## Computed band gaps of crystals of space group Pnnm

Calculations with r2SCAN in VASP gave the band gaps for 9 crystals of space group Pnnm, which are tabulated below. The geometries were taken from an earlier relaxation with PBEsol. The column for mean atomic mass followed from the composition alone and did not depend on the calculations.

```json
[
  {"crystal": "CaCl2", "band gap (eV)": 5.984, "mean atomic mass (u)": 37.0},
  {"crystal": "CaBr2", "band gap (eV)": 5.171, "mean atomic mass (u)": 66.6},
  {"crystal": "CoAs2", "band gap (eV)": 0.000, "mean atomic mass (u)": 69.6},
  {"crystal": "CoTe2", "band gap (eV)": 0.000, "mean atomic mass (u)": 104.7},
  {"crystal": "MgBe2B2O6", "band gap (eV)": 7.009, "mean atomic mass (u)": 14.5},
  {"crystal": "FeAs2", "band gap (eV)": 0.510, "mean atomic mass (u)": 68.6},
  {"crystal": "CoSb2", "band gap (eV)": 0.000, "mean atomic mass (u)": 100.8},
  {"crystal": "CaI2", "band gap (eV)": 3.897, "mean atomic mass (u)": 98.0},
  {"crystal": "RuSe2", "band gap (eV)": 0.786, "mean atomic mass (u)": 86.3}
]
```

In the series CaCl2 5.984 eV, CaBr2 5.171 eV, CaI2 3.897 eV, where only one element changed down its group, the band gap dropped with each step. The mean atomic mass tended to fall as the band gap rose. The comparison of CaI2 with CoAs2 ran counter to this: a band gap of 3.897 eV against 0.000 eV came with a mean atomic mass of 98.0 u against 69.6 u, so the mean atomic mass of CaI2 was higher.